Volume per atom, band gap and bulk modulus of crystals of space group P2_1/c: calculated values

Using VASP and PBEsol, we determined the volume per atom, band gap and bulk modulus of 12 crystals of space group P2_1/c. The table summarizes these results.

| crystal | volume per atom (Å³) | band gap (eV) | bulk modulus (GPa) |
|---|---|---|---|
| HfGeO4 | 10.837 | 2.61 | 224 |
| BaLa2ZrO6 | 16.779 | 2.34 | 93 |
| BaSnO2 | 19.419 | 1.41 | 55 |
| OsAsS | 16.216 | 1.22 | 191 |
| RuAsS | 15.922 | 0.98 | 173 |
| ZnCdSe4 | 22.072 | 0.59 | 64 |
| OsP4 | 15.313 | 0.55 | 181 |
| KAgO2 | 15.036 | 0.54 | 63 |
| LiZnN | 11.048 | 0.36 | 77 |
| LiScTe4 | 27.969 | 0.00 | 35 |
| Ag2Te | 21.816 | 0.00 | 71 |
| IrCS4 | 17.581 | 0.00 | 60 |

In general, a higher bulk modulus went together with a smaller volume per atom, although not in every case. The tendency did not hold for BaLa2ZrO6 compared with KAgO2: with a higher bulk modulus (93 GPa against 63 GPa), BaLa2ZrO6 had a larger volume per atom, 16.779 Å³ against 15.036 Å³. The extremes of the bulk modulus were 224 GPa for HfGeO4 and 35 GPa for LiScTe4.

Calculations with PBEsol generally give band gaps below the measured ones.